Listed below are the Poisson's ratio, volume per atom, estimated Vickers hardness and Debye temperature of 9 crystals of space group P-43m, as calculated with MACE-MPA-0 in MACE 0.3.16.

| crystal | Poisson's ratio | volume per atom (Å³) | estimated Vickers hardness (GPa) | elastic Debye temperature (K) |
|---|---|---|---|---|
| Si3Ge5 | 0.261 | 22.05 | 7 | 379 |
| Al3InN4 | 0.274 | 11.81 | 15 | 688 |
| Ga4Sb3As | 0.275 | 28.28 | 4 | 243 |
| Ga3InP4 | 0.280 | 22.38 | 6 | 366 |
| GaB3P4 | 0.280 | 13.46 | 9 | 591 |
| Si7C | 0.293 | 17.33 | 6 | 508 |
| Ga3InAs4 | 0.305 | 25.28 | 4 | 252 |
| SiSn3C4 | 0.322 | 14.78 | 10 | 445 |
| Ge3Sn5 | 0.353 | 30.43 | 2 | 168 |

Sorting by volume per atom brings out a trend: the estimated Vickers hardness is mostly lower where the volume per atom is larger, even if not in every case. One exception is Si3Ge5: its volume per atom is larger than that of Si7C (22.05 Å³ against 17.33 Å³), yet its estimated Vickers hardness is higher, at 7 GPa against 6 GPa. Of all entries, Al3InN4 has the highest estimated Vickers hardness (15 GPa) and Ge3Sn5 the lowest (2 GPa).